# Computed Fermi velocity, net spin moment per atom and lattice parameter a across crystals of the CsCl type

Calculated Fermi velocity, net spin moment per atom and lattice parameter a are given for 6 crystals of the CsCl type, using LDA as implemented in CP2K. The formula alone determines the mean atomic mass listed in the table.

```
crystal  mean Fermi velocity (×10⁵ m/s)  net moment per atom (μB)   a (Å)  mean atomic mass (u)
NiCu                              1.978                       0.1  2.7627                  61.1
TiCu                              2.638                       0.4  3.0092                  55.7
MnAl                              2.659                       0.9  2.8724                  41.0
FeNi                              2.696                       1.7  2.7796                  57.3
MnCo                              3.000                       2.0  2.7813                  56.9
MnNi                              3.728                       2.2  2.8346                  56.8
```

We find the smallest lattice parameter a for NiCu, 2.7627 Å, and the largest for TiCu, 3.0092 Å. In general, mean atomic mass falls as lattice parameter a rises in this set. For TiCu and MnAl, the trend is reversed: 3.0092 Å against 2.8724 Å in lattice parameter a, but 55.7 u against 41.0 u in mean atomic mass, so the mean atomic mass of TiCu is higher. The 3 crystals that contain nickel have a mean lattice parameter a of 2.7923 Å, the others 2.8876 Å.